### Summary of maximum atomic spin moment and formation energy in crystals that contain platinum

Below are maximum atomic spin moment and formation energy of 9 crystals that contain platinum, all computed with PBEsol using Quantum ESPRESSO 7.5.

| crystal | max. spin moment of an atom (μB) | formation energy (eV/atom) |
|---|---|---|
| FeCoNi2Pt4 (Pmmm) | 3.0 | -0.1438 |
| Ni3Pt2RuSi6 (P4mm) | 0.4 | -0.5540 |
| Co2Ni4PdPt (Pmmm) | 1.9 | 0.0026 |
| Fe2CoNi2Pt3 (Cmmm) | 3.0 | -0.1668 |
| MnCoPt2B2 (Cm) | 2.7 | -0.1589 |
| MnFe2Ni2Pt3 (Pmm2) | 3.2 | -0.1618 |
| CoCu4Pt (R-3m) | 1.6 | 0.5587 |
| FeNi2Pt3 (P2/m) | 3.0 | -0.1456 |
| AlFePtRh (Pmmm) | 3.1 | -0.5424 |

- The maximum atomic spin moment spans from 0.4 μB for Ni3Pt2RuSi6 to 3.2 μB for MnFe2Ni2Pt3.
- The maximum atomic spin moment and the formation energy show no clear relation in this table.
- The 5 crystals that contain iron have a mean maximum atomic spin moment of 3.1 μB, the others one of 1.7 μB.

Such calculations do not establish that each crystal can be made, and some of them exist only on paper.